### Ionisation energy, electron affinity and minimum direct gap of films that contain germanium

Below are the ionisation energy, electron affinity and minimum direct gap of 10 films that contain germanium. The values are results of LDA calculations carried out with SIESTA 5.4.2. Before the calculations, the structures were relaxed using PBEsol.

| crystal | crystal structure | film | ionisation energy (eV) | electron affinity (eV) | minimum direct gap (eV) |
|---|---|---|---|---|---|
| GeO2(101) | rutile | 4.8 Å | 9.09 | 5.7 | 3.4 |
| MgGeO3(11-20) | R-3 | 5.0 Å | 7.08 | 4.5 | 2.7 |
| Si3Ge(11-20) | P3m1 | 7.7 Å, H-capped | 4.92 | 3.3 | 2.1 |
| GeSn(11-20) | R-3m | 4.3 Å, H-capped | 5.04 | 3.5 | 1.8 |
| SiGe(001) | C2/c | 13.9 Å, H-capped | 4.84 | 3.9 | 1.0 |
| Ge3Sn(11-20) | R3m | 8.3 Å, H-capped | 4.50 | 3.7 | 0.9 |
| Ge3TeSeS(010) | Cm | 7.9 Å | 5.05 | 4.3 | 0.8 |
| SiGe5C6(10-10) | P31m | 14.3 Å | 4.69 | 4.4 | 0.8 |
| GeSnTeSe(11-20) | R3m | 8.4 Å | 4.84 | 4.2 | 0.8 |
| AuGe2SbTe5(11-20) | P3m1 | 4.2 Å | 4.54 | 4.2 | 0.4 |

For most crystals in the table, a higher ionisation energy corresponds to a larger minimum direct gap. This does not hold for Ge3TeSeS(010) and SiGe(001): Ge3TeSeS(010) has the higher ionisation energy of the two, 5.05 eV compared with 4.84 eV, while its minimum direct gap of 0.8 eV is smaller than the 1.0 eV of SiGe(001). SiGe5C6(10-10) and Ge3Sn(11-20) also deviate from the trend: SiGe5C6(10-10) has the higher ionisation energy (4.69 eV against 4.50 eV), but its minimum direct gap is smaller (0.8 eV against 0.9 eV).